Worked example: density and volume per atom of crystals that contain indium

Below you will find 9 crystals that contain indium, together with their density and volume per atom. These numbers were calculated using UPET 0.3.1 and PET-MAD-S 1.6. Bear in mind that the mean atomic mass needs no calculation of this kind, since it comes straight from the formula.

| crystal | structure | density (g/cm³) | volume per atom (Å³) | mean atomic mass (u) |
|---|---|---|---|---|
| GaIn4Sb3N2 | Imm2 | 6.317 | 24.24 | 92.2 |
| In6SbN5 | Cm | 6.776 | 17.99 | 73.4 |
| AlIn2BN4 | I-42m | 5.947 | 11.29 | 40.4 |
| Sc2AlInN4 | P4mm | 5.448 | 10.96 | 36.0 |
| AlIn | zinc blende | 3.756 | 31.34 | 70.9 |
| GaIn3O6 | R3 | 7.133 | 11.88 | 51.0 |
| Al3In2As3P2 | R3m | 4.128 | 24.03 | 59.7 |
| VInO4 | P2/c | 5.785 | 10.99 | 38.3 |
| In2BAs3 | P3m1 | 5.520 | 23.33 | 77.5 |

Of the crystals in the table, AlIn has the largest volume per atom, at 31.34 Å³, and Sc2AlInN4 has the smallest, at 10.96 Å³. In most cases, a crystal whose mean atomic mass is higher also has a larger volume per atom. Compare In6SbN5 with Al3In2As3P2. Although In6SbN5 has the higher mean atomic mass of the two (73.4 u and 59.7 u), its volume per atom of 17.99 Å³ is smaller than the 24.03 Å³ of Al3In2As3P2.